### Computed longitudinal speed of sound and maximum zone-centre phonon frequency without LO shift for a set of crystals of space group P4/mmm that contain sulfur

For 13 crystals of space group P4/mmm that contain sulfur, the longitudinal speed of sound and maximum zone-centre phonon frequency without LO shift were calculated with PET-OMat-S. The program used was UPET 0.3.1. The table below shows the results.

```
crystal    longitudinal speed of sound (km/s)  max. phonon at Γ, no LO shift (cm⁻¹)
GaCuS2                                    5.2                                279.35
Al2TeS                                    4.8                                280.04
KLaSn2S6                                  4.5                                319.76
MgPbS2                                    4.4                                195.14
NaLaSn2S6                                 4.4                                329.65
BePbS2                                    4.4                                262.07
GeSnS2                                    4.3                                148.22
CsLaSn2S6                                 4.3                                302.92
MgHgS2                                    4.3                                262.47
GeSnTeS                                   4.0                                109.53
GePb3S4                                   3.7                                251.62
Sn4Te2SeS                                 3.7                                 93.50
Hg4Te2SeS                                 2.8                                139.35
```

Crystals with a higher maximum zone-centre phonon frequency without LO shift mostly have a higher longitudinal speed of sound as well. This is a tendency, not a strict rule. Compare NaLaSn2S6 and GaCuS2. NaLaSn2S6 has the higher maximum zone-centre phonon frequency without LO shift, 329.65 cm⁻¹ against 279.35 cm⁻¹. Its longitudinal speed of sound, however, is lower: 4.4 km/s against 5.2 km/s. Of all crystals in the table, NaLaSn2S6 has the highest maximum zone-centre phonon frequency without LO shift and Sn4Te2SeS the lowest. Some of these crystals exist only on paper. Calculations like these do not show which of them can be made.